### Density, volume per atom and formation energy across crystals that contain selenium

Calculations with SevenNet-0 in SevenNet supplied the density, volume per atom and formation energy for the 15 crystals that contain selenium listed here. The mean atomic mass in the table is not a result of the calculations. It follows directly from the chemical formula.

| crystal | density (g/cm³) | volume per atom (Å³) | formation energy (eV/atom) | mean atomic mass (u) |
|---|---|---|---|---|
| CdSn2Pb3Se6 (Cmmm) | 7.07 | 28.27 | -0.51 | 120 |
| CdPbSe2 (P4/mmm) | 7.34 | 27.00 | -0.49 | 119 |
| Cd3Te2Se (Imm2) | 5.44 | 34.16 | -0.53 | 112 |
| Cd4TeSe3 (P3m1) | 5.37 | 31.46 | -0.58 | 102 |
| Mg2PbTe2Se (Cm) | 4.66 | 35.01 | -0.77 | 98 |
| Ba3SeO2 (P-3m1) | 5.48 | 26.41 | -2.31 | 87 |
| InCuSe2 (I-42d) | 5.49 | 25.43 | -0.44 | 84 |
| ScInSe3 (P6_3/mmc) | 4.81 | 27.39 | -0.99 | 79 |
| Zn4Te2SeS (C2/m) | 6.19 | 21.06 | -0.31 | 78 |
| Al2GaAg3Se6 (C2) | 4.99 | 25.52 | -0.55 | 77 |
| Cd6SeS5 (P3m1) | 4.71 | 26.85 | -0.63 | 76 |
| CaSe3 (Pmm2) | 4.43 | 25.97 | -0.88 | 69 |
| Zn3CdSeS3 (R3m) | 4.47 | 22.46 | -0.73 | 60 |
| ZnBeSe2 (I-42d) | 4.72 | 20.41 | -0.75 | 58 |
| Zn2BeSe2S (P3m1) | 4.44 | 20.56 | -0.71 | 55 |

A larger volume per atom usually goes along with a higher mean atomic mass, although the pattern is not strict. One departure from the rule concerns Cd6SeS5 and InCuSe2. Although Cd6SeS5 has the larger volume per atom (26.85 Å³, compared with 25.43 Å³), its mean atomic mass of 76 u is lower than the 84 u of InCuSe2. For the 4 members of the table that contain zinc, the mean volume per atom comes to 21.12 Å³. The other crystals reach a mean of 28.50 Å³.